Overview of volume per atom and density in crystals that contain hafnium

This table collects 17 crystals that contain hafnium. Their volume per atom and density were calculated with VASP 6.6.1 at the PBEsol level. Unlike the other columns, the mean atomic mass is worked out from the formula alone.

| crystal | structure | volume per atom (Å³) | density (g/cm³) | mean atomic mass (u) |
|---|---|---|---|---|
| ZrHfTa2W2 | Pmma | 18.731 | 14.765 | 166.5 |
| YHf | C2/m | 25.384 | 8.746 | 133.7 |
| Hf5Si3 | P6_3/mcm | 17.979 | 11.276 | 122.1 |
| HfTa3Si4 | Pmm2 | 16.026 | 10.798 | 104.2 |
| CeHf3Si4 | Pm | 18.050 | 9.061 | 98.5 |
| HfTaCN | Pmn2_1 | 11.532 | 13.876 | 96.4 |
| ZrHf5N6 | P-3m1 | 11.404 | 12.956 | 89.0 |
| HfMoN2 | P4/mmm | 10.643 | 11.797 | 75.6 |
| HfTa2WO8 | P-1 | 11.750 | 10.037 | 71.0 |
| BaSrHf2O6 | Amm2 | 13.889 | 8.105 | 67.8 |
| Zr2Hf2TiN5 | Immm | 11.180 | 9.764 | 65.7 |
| ZrHfNb2N4 | Pmm2 | 10.952 | 9.695 | 63.9 |
| SrHfTa2O8 | Cm | 13.493 | 7.753 | 63.0 |
| ZrHf3O8 | C222 | 13.874 | 7.527 | 62.9 |
| ZrHfMo4N6 | P-3m1 | 10.409 | 9.805 | 61.5 |
| ZrHfGe2O8 | I-4 | 10.302 | 7.293 | 45.2 |
| HfTiB4 | Pmmm | 9.108 | 8.192 | 44.9 |

There is a general trend in the table for the mean atomic mass to be higher where the volume per atom is larger. The trend does not hold for ZrHf3O8 and HfMoN2. ZrHf3O8 has a larger volume per atom than HfMoN2 (13.874 Å³ and 10.643 Å³). Its mean atomic mass of 62.9 u is still lower than the 75.6 u of HfMoN2.

If you split the table, the 6 crystals that contain nitrogen come to a mean volume per atom of 11.020 Å³, compared with 15.326 Å³ for the rest. The volume per atom spans from 9.108 Å³ for HfTiB4 up to 25.384 Å³ for YHf.